Computed formation energy, density and density of states near the Fermi level for a set of crystals that contain tantalum

For 19 crystals that contain tantalum we collect here the formation energy, density and density of states near the Fermi level, obtained from calculations with SCAN in VASP 6.6.1.

| crystal | formation energy (eV/atom) | density (g/cm³) | DOS within 0.2 eV of the Fermi level (states/eV per atom) |
|---|---|---|---|
| TaVC (P-3m1) | −0.55 | 11.0 | 0.342 |
| TaMoN2 (Imm2) | −0.87 | 12.2 | 0.334 |
| Ta2SiC (Pmm2) | −0.13 | 11.7 | 0.502 |
| TaCrN2 (Imm2) | −0.91 | 11.5 | 0.507 |
| Ta2AlC (R3m) | −0.54 | 11.8 | 0.305 |
| CsLaTa2O6 (Fm-3m) | −2.89 | 9.0 | 0.292 |
| TaAg (Cmmm) | 0.35 | 14.0 | 0.621 |
| ZrTaSi (P4/nmm) | −0.74 | 9.3 | 0.413 |
| ZrTaSi2 (R-3m) | −0.36 | 7.6 | 0.556 |
| TaC (P-62m) | −0.14 | 13.4 | 0.598 |
| Hf3TaN4 (P4/mmm) | −1.70 | 14.4 | 0.282 |
| Ta3Au (Pm-3n) | −0.17 | 17.9 | 1.341 |
| ZrTaMoSi6 (P2) | −0.42 | 6.8 | 0.277 |
| TaVSi2 (Pmmm) | −0.23 | 8.5 | 0.551 |
| Ta2Sn (P6_3/mmc) | 0.15 | 14.4 | 0.727 |
| Ta2Co (antifluorite) | 0.25 | 13.8 | 0.777 |
| TaNbN2 (Pmm2) | −1.33 | 11.7 | 0.044 |
| TaCdO3 (cubic perovskite) | −2.19 | 9.0 | 0.378 |
| TaPt (P4/nmm) | −0.76 | 19.2 | 0.442 |

As a rule, crystals with a higher density of states near the Fermi level also tend to have a higher formation energy, though the tendency is not strict. The tendency breaks down for TaCrN2 and ZrTaMoSi6: TaCrN2 has the higher density of states near the Fermi level of the two (0.507 states/eV per atom against 0.277 states/eV per atom), yet its formation energy (−0.91 eV/atom) is lower than that of ZrTaMoSi6 (−0.42 eV/atom). For CsLaTa2O6 and TaNbN2, the density of states near the Fermi level values are 0.292 states/eV per atom and 0.044 states/eV per atom, respectively, so CsLaTa2O6 has the higher density of states near the Fermi level. Its formation energy of −2.89 eV/atom is nevertheless lower than the −1.33 eV/atom of TaNbN2, which again goes against the tendency. Of the crystals in the table, TaAg has the highest formation energy, at 0.35 eV/atom, and CsLaTa2O6 the lowest, at −2.89 eV/atom.